## Calculated mean nearest-neighbour distance, effective electron mass and band gap of crystals that contain oxygen

This table collects mean nearest-neighbour distance, effective electron mass and band gap for 12 crystals that contain oxygen, all obtained from PBE calculations in CP2K 2026.2.

| crystal | structure | mean nearest-neighbour distance (Å) | electron mass (mₑ) | band gap (eV) |
|---|---|---|---|---|
| Na3ClO | Pm-3m | 2.466 | 0.36 | 2.03 |
| HfPbSO2 | P4/mmm | 2.338 | 0.17 | 1.45 |
| LaLuO3 | cubic perovskite | 2.301 | 0.51 | 1.39 |
| Lu2Y2SO5 | C2 | 2.234 | 0.40 | 3.57 |
| Sr2ZrHfO6 | Pmma | 2.180 | 0.60 | 3.71 |
| SrTi2SnO6 | P4/mmm | 2.137 | 0.62 | 1.56 |
| MgGeSn2O6 | R3 | 2.105 | 0.83 | 1.78 |
| HfMoPbO6 | F-43m | 2.049 | 0.48 | 1.23 |
| VInO4 | Cmmm | 1.926 | 0.78 | 0.55 |
| Hf2SiPbO8 | I-4m2 | 1.899 | 0.63 | 1.97 |
| HfTiO4 | P-3m1 | 1.851 | 1.20 | 3.41 |
| ScCuSi2O6 | C2/c | 1.686 | 0.79 | 2.71 |

The effective electron mass is largest for HfTiO4, at 1.20 mₑ, and smallest for HfPbSO2, at 0.17 mₑ. As a rule, the effective electron mass is smaller for the crystals whose mean nearest-neighbour distance is larger. MgGeSn2O6 departs from the tendency relative to Hf2SiPbO8: a larger mean nearest-neighbour distance (2.105 Å against 1.899 Å) with a larger effective electron mass (0.83 mₑ against 0.63 mₑ). Sr2ZrHfO6 also runs against the tendency. Its mean nearest-neighbour distance is larger than that of HfMoPbO6 (2.180 Å against 2.049 Å), yet its effective electron mass is larger than that of HfMoPbO6 (0.60 mₑ against 0.48 mₑ).

Caveat: these results do not establish that every crystal here can be made. Some exist only on paper.